This table holds the minimum direct gaps for 11 crystals that contain sodium. None of it is measured: the numbers were computed with LDA, using ABINIT. The crystal structures were relaxed beforehand with PBEsol, not with the method used for these values. Keep in mind that the mean atomic mass is fixed by the formula and is not an output of the calculations.

| crystal | minimum direct gap (eV) | mean atomic mass (u) |
|---|---|---|
| NaBiS2 (I4_1/amd) | 0.88 | 74.02 |
| NaTaN2 (R-3m) | 1.86 | 57.99 |
| BaNaHfNbO6 (F-43m) | 2.43 | 52.77 |
| BaNaNbSnO6 (F-43m) | 3.33 | 46.79 |
| NaReO4 (I4_1/a) | 3.49 | 45.53 |
| BaNaZrNbO6 (F-43m) | 2.31 | 44.04 |
| Na3TaNb2O9 (Amm2) | 2.51 | 38.65 |
| NaNbN2 (R-3m) | 1.32 | 35.98 |
| NaAsF4 (Cmcm) | 4.50 | 28.98 |
| NaBF4 (Cmcm) | 7.98 | 18.30 |
| NaN3 (R-3m) | 4.31 | 16.25 |

The minimum direct gap ranges from 0.88 eV for NaBiS2 up to 7.98 eV for NaBF4. On the whole, the mean atomic mass goes down as the minimum direct gap goes up. Expect some exceptions. Take BaNaNbSnO6 (minimum direct gap 3.33 eV, mean atomic mass 46.79 u) and NaNbN2 (minimum direct gap 1.32 eV, mean atomic mass 35.98 u). The first has the larger minimum direct gap, but its mean atomic mass is higher, which goes against the trend.